### Calculated elastic constant C11, elastic constant C12 and elastic constant C33 of crystals of space group P4/mmm that contain oxygen

We calculated the elastic constant C11, elastic constant C12 and elastic constant C33 for 11 crystals of space group P4/mmm that contain oxygen and collected the results in the table below. The method was SevenNet-0, and the program was SevenNet. Note for beginners: the mean atomic mass was obtained from the chemical formula alone, not from the calculations.

| crystal | C11 (GPa) | C12 (GPa) | mean atomic mass (u) | C33 (GPa) |
|---|---|---|---|---|
| CaCuO2 | 268 | 145 | 34 | 159.89 |
| Y2ScClO4 | 166 | 67 | 40 | 101.05 |
| Cs2BaV4O12 | 65 | 29 | 42 | 53.17 |
| LiAgO | 136 | 37 | 44 | 294.76 |
| Sr2ScTaO6 | 312 | 78 | 50 | 268.99 |
| Sr2ScBiO6 | 245 | 55 | 53 | 236.57 |
| CaNb2PbO6 | 306 | 96 | 53 | 313.42 |
| LuY2ClO4 | 166 | 64 | 57 | 100.97 |
| Ba2ScTaO6 | 285 | 86 | 60 | 216.62 |
| Ba2HfTiO6 | 293 | 93 | 60 | 294.62 |
| HfTaO4 | 367 | 262 | 71 | 458.56 |

- As a rule, a higher elastic constant C33 went along with a higher elastic constant C11 in this table. The rule was a tendency, and it had exceptions.
- The trend breaks for LiAgO and CaCuO2. Although the elastic constant C33 of LiAgO is higher (294.76 GPa, compared with 159.89 GPa for CaCuO2), the elastic constant C11 of LiAgO is lower (136 GPa, compared with 268 GPa).
- The elastic constant C33 was highest for HfTaO4 at 458.56 GPa and lowest for Cs2BaV4O12 at 53.17 GPa.
- It was also useful to average by group. For the 3 crystals that contain tantalum, the mean elastic constant C33 came to 314.72 GPa, compared with 194.31 GPa for the remaining crystals.